The table below lists the effective hole mass, effective electron mass and band gap of 16 crystals that contain oxygen, as calculated with PBEsol+U in SIESTA. The crystal structures had been relaxed with PBE before these calculations were made. Unlike the other columns, the mean atomic mass is obtained from the formula alone and was not calculated. These calculations say nothing about whether each crystal can be made. Some of the crystals considered exist only on paper.

| crystal | hole mass (mₑ) | electron mass (mₑ) | mean atomic mass (u) | band gap (eV) |
|---|---|---|---|---|
| Cu2H2SO (Pm) | 0.6 | 0.28 | 30 | 0.44 |
| KHf2BiO6 (C2/m) | 0.7 | 1.26 | 70 | 3.02 |
| KZr2BiO6 (C2/m) | 0.7 | 1.23 | 53 | 2.97 |
| ZrHfTiO6 (P3m1) | 0.7 | 1.78 | 46 | 2.27 |
| ZrTiGe2O6 (I4mm) | 0.7 | 0.44 | 38 | 1.58 |
| HfPbO3 (I4/m) | 1.2 | 0.39 | 87 | 2.33 |
| TiCd2GeO6 (R3) | 1.3 | 0.31 | 44 | 2.11 |
| HfGe3O8 (P2/m) | 1.5 | 0.24 | 44 | 1.02 |
| TiTaGaO6 (P4_2nm) | 1.8 | 0.92 | 44 | 1.92 |
| ZrHfTi2O8 (I-4) | 1.8 | 3.57 | 41 | 3.35 |
| TiTaAlO6 (P4_2nm) | 1.8 | 1.20 | 39 | 2.19 |
| NaZr2BiO6 (C2/m) | 1.8 | 1.53 | 51 | 3.27 |
| ScTiTaO6 (P4_2nm) | 2.1 | 1.85 | 41 | 2.53 |
| Li2WSnO6 (R3) | 3.2 | 0.74 | 41 | 2.48 |
| SnPbO3 (I4/m) | 3.5 | 0.51 | 75 | 1.35 |
| Ti2ZnGeO6 (R3) | 3.8 | 1.76 | 33 | 1.75 |

The largest effective electron mass in the table is found for ZrHfTi2O8, at 3.57 mₑ, and the smallest effective electron mass for HfGe3O8, at 0.24 mₑ. A tendency can be seen in the table: where the effective electron mass is larger, the band gap is usually larger too. An exception to this is found in Ti2ZnGeO6 and Li2WSnO6. The effective electron mass of Ti2ZnGeO6 is larger (1.76 mₑ against 0.74 mₑ), yet its band gap is smaller, at 1.75 eV compared with 2.48 eV. A second departure from the trend is seen for ZrHfTiO6 and KZr2BiO6. Here the larger effective electron mass is held by ZrHfTiO6, at 1.78 mₑ as opposed to 1.23 mₑ, whereas its band gap of 2.27 eV is smaller than the value of 2.97 eV calculated for KZr2BiO6. For the 5 crystals that contain zirconium, the effective electron mass averages 1.71 mₑ. The remaining crystals average 0.86 mₑ.